Calculated with rev-vdW-DF2 in VASP, the density, formation energy and mean nearest-neighbour distance of 9 crystals that contain boron are collected in the table below. The mean atomic mass is not a calculated result but follows from the formula.

```
crystal,structure,mean atomic mass (u),density (g/cm³),formation energy (eV/atom),mean nearest-neighbour distance (Å)
InB2N3,R-3c,30,4.456,-0.6107,1.5683
Ga2B3SbAs6,P3m1,62,5.810,0.2397,2.2690
ScB3N4,Pm,17,3.384,-1.0976,1.5606
Ga2InB3Sb6,P3m1,85,6.420,0.3079,2.4330
In3B5N8,Pmm2,32,4.575,-0.2088,1.5447
Ga3B3Sb2N4,P-6m2,45,4.319,1.6147,2.0549
B7SbN8,Cmm2,19,3.482,-0.6256,1.4981
Al5BN6,P-62m,19,2.688,-1.0298,1.6944
GaB3P2N2,R3m,24,3.859,-0.4252,1.7244
```

- Among these crystals, Ga3B3Sb2N4 has the highest formation energy, at 1.6147 eV/atom, while ScB3N4 has the lowest, at -1.0976 eV/atom.
- The formation energy and the mean atomic mass tend to rise together: crystals with a higher formation energy mostly show a higher mean atomic mass.
- The tendency does not hold for Ga3B3Sb2N4 and Ga2B3SbAs6. Of the two, Ga3B3Sb2N4 has the higher formation energy (1.6147 eV/atom against 0.2397 eV/atom), while its mean atomic mass is lower: 45 u against 62 u.
- The 4 crystals that contain gallium have a mean formation energy of 0.4343 eV/atom, the others one of -0.7145 eV/atom.